Crystals that contain lead: density, effective hole mass, band gap and volume per atom

Calculated values of density, effective hole mass, band gap and volume per atom are given below for 6 crystals that contain lead. All calculations used PBEsol and were run in VASP 6.6.1.

```
crystal     structure  density (g/cm³)  hole mass (mₑ)  band gap (eV)  volume per atom (Å³)
Hf2SiPbO8        Imm2             8.61            1.78           1.03                11.581
SiSnPb2O6         R-3             9.35            0.71           1.40                11.671
HfTiPb2O6        P4/m             9.56            0.42           2.07                12.802
HfTi2Pb3O9       P4mm             8.89            0.49           1.59                12.942
Hg3PbSe4        P-43m             7.45            1.44           0.31                31.338
PbTe        rock salt             8.32            0.10           0.65                33.418
```

The largest band gap belongs to HfTiPb2O6 (2.07 eV) and the smallest to Hg3PbSe4 (0.31 eV). Crystals whose density is higher mostly show a larger band gap as well. This does not hold for every pair. SiSnPb2O6 has the higher density (9.35 g/cm³ against 8.89 g/cm³ for HfTi2Pb3O9), yet its band gap is smaller: 1.40 eV against 1.59 eV. Splitting the table, the 3 crystals that contain hafnium give a mean band gap of 1.56 eV and the others 0.79 eV. With PBEsol, calculated band gaps tend to fall below measured values. These results say nothing about whether every crystal listed can be synthesised. Some are known only from calculation.